We calculated the mean nearest-neighbour distance and density of 16 crystals that contain niobium with LDA in the unnamed plane-wave code. The table collects the results. Whether every crystal listed can be synthesized is not established by these calculations. Some are known only on paper.

| crystal | mean nearest-neighbour distance (Å) | density (g/cm³) |
|---|---|---|
| SrNbBiS6 (P312) | 2.52 | 4.61 |
| TiNb2VO8 (Cm) | 1.88 | 4.65 |
| NbAl10W (P312) | 2.73 | 4.97 |
| BaNbS3 (P6_3/mmc) | 2.64 | 5.00 |
| NbSiC2 (P6_3mc) | 1.94 | 5.05 |
| Rb2KNb3O9 (P3m1) | 2.07 | 5.49 |
| NbWMo2S8 (P-6m2) | 2.40 | 5.81 |
| LuNbSiGeO8 (I-4m2) | 1.75 | 6.28 |
| Nb2VB3 (I4/mmm) | 2.18 | 6.74 |
| TiNbN2 (I4_1/amd) | 2.10 | 7.20 |
| NbW2MoSe4S4 (P-6m2) | 2.46 | 7.50 |
| TaNbW2Se4S4 (P-6m2) | 2.48 | 7.97 |
| NbN (P-62m) | 2.06 | 8.03 |
| Nb2MoN3 (Cmcm) | 2.16 | 8.91 |
| Hf3NbC4 (Pm-3m) | 2.27 | 12.06 |
| NbWCN (Fdd2) | 2.17 | 12.17 |

The mean nearest-neighbour distance and the density show no clear relation in this table. A pair with similar mean nearest-neighbour distance but clearly different density is Nb2MoN3 (2.16 Å, 8.91 g/cm³) and NbWCN (2.17 Å, 12.17 g/cm³).